**Table of transverse speed of sound and longitudinal speed of sound for crystals of space group Cmcm**

Calculated transverse speed of sound and longitudinal speed of sound of 9 crystals of space group Cmcm. Method PET-MAD-S 1.6, program UPET.

| crystal | transverse speed of sound (km/s) | longitudinal speed of sound (km/s) |
|---|---|---|
| CsPbI3 | 1.2 | 2.18 |
| TlGeI3 | 1.3 | 2.34 |
| Na2AgAs | 2.0 | 3.52 |
| Si | 4.8 | 8.19 |
| NaBCl4 | 1.5 | 2.95 |
| NaGaF4 | 3.2 | 5.60 |
| GaSb | 1.8 | 3.17 |
| MgZnHF3 | 3.4 | 6.22 |
| TlCdI3 | 1.2 | 2.24 |

For the 3 crystals that contain iodine, the mean transverse speed of sound is 1.2 km/s, compared with 2.8 km/s for the rest. Longitudinal speed of sound and transverse speed of sound tend to rise together in this table.